# Computed values: band gap, work function and surface energy of films that contain strontium

Calculations with r2SCAN in GPAW 26.7.0 gave the band gap, work function and surface energy of 9 films that contain strontium. These values are collected in the table.

| crystal | crystal structure | film | band gap (eV) | work function (eV) | surface energy (J/m²) |
|---|---|---|---|---|---|
| SrAuSi3(100) | I4mm | 6.6 Å | 0.00 | 4.0 | 0.786 |
| SrCa3(111) | Cu3Au type | 9.7 Å | 0.00 | 2.9 | 0.464 |
| SrScSi4(100) | I-4m2 | 4.2 Å | 0.00 | 3.6 | 0.770 |
| SrGe2(11-20) | CdI2 type | 10.3 Å | 0.00 | 3.6 | 0.642 |
| SrPtGe3(100) | I4mm | 6.7 Å | 0.00 | 3.9 | 0.808 |
| SrGaSiH(11-20) | P3m1 | 6.2 Å | 0.00 | 4.0 | 0.935 |
| SrAlSi(11-20) | P-6m2 | 10.6 Å | 0.00 | 3.7 | 0.965 |
| SrSi2(001) | P4_132 | 8.1 Å | 0.00 | 3.6 | 0.929 |
| SrB6(110) | Pm-3m | 11.9 Å | 0.00 | 4.9 | 3.038 |

- SrB6(110) has the highest surface energy in the table, at 3.038 J/m². SrCa3(111) has the lowest, at 0.464 J/m².
- In most pairs of crystals, the one with the larger work function also has the higher surface energy.
- Check SrAuSi3(100) and SrAlSi(11-20) for yourself. SrAuSi3(100) has the larger work function (4.0 eV, against 3.7 eV for SrAlSi(11-20)), yet its surface energy (0.786 J/m²) is lower than that of SrAlSi(11-20) (0.965 J/m²).